For this report I calculated the transverse speed of sound, elastic constant C44 and effective hole mass of 11 crystals that contain lithium with PBE, using VASP, and the results are collected in the table.

```
crystal,structure,transverse speed of sound (km/s),C44 (GPa),hole mass (mₑ)
LiInTe2,I-42d,1.5,15,0.360
Li2NbAsO6,R-3,5.0,130,2.190
NaLiV2O4,P-3m1,5.0,81,0.944
Li3AgO3,P4_2/mnm,3.0,29,1.730
LiBeSb,P6_3/mmc,2.5,11,0.319
LiZnAs,half-Heusler,3.0,45,0.102
NaLiNb2O4,P-3m1,4.2,61,0.679
SrLi3GaTe4,P-43m,1.5,8,0.875
LiAgCl2,P4/mmm,1.7,11,0.660
LiSn2SbO6,R3,2.6,43,1.720
LiAlO2,R-3m,5.5,59,1.808
```

- Averaged over the 6 crystals that contain oxygen, the transverse speed of sound is 4.2 km/s. For the remaining crystals the average is 2.0 km/s.
- Crystals with a higher transverse speed of sound mostly have a higher elastic constant C44 as well, though this is a tendency and not a strict rule.
- I noticed at least one case that does not fit. With 2.5 km/s, the transverse speed of sound of LiBeSb is higher than the 1.5 km/s of LiInTe2, but the elastic constant C44 of LiBeSb is lower, at 11 GPa against 15 GPa.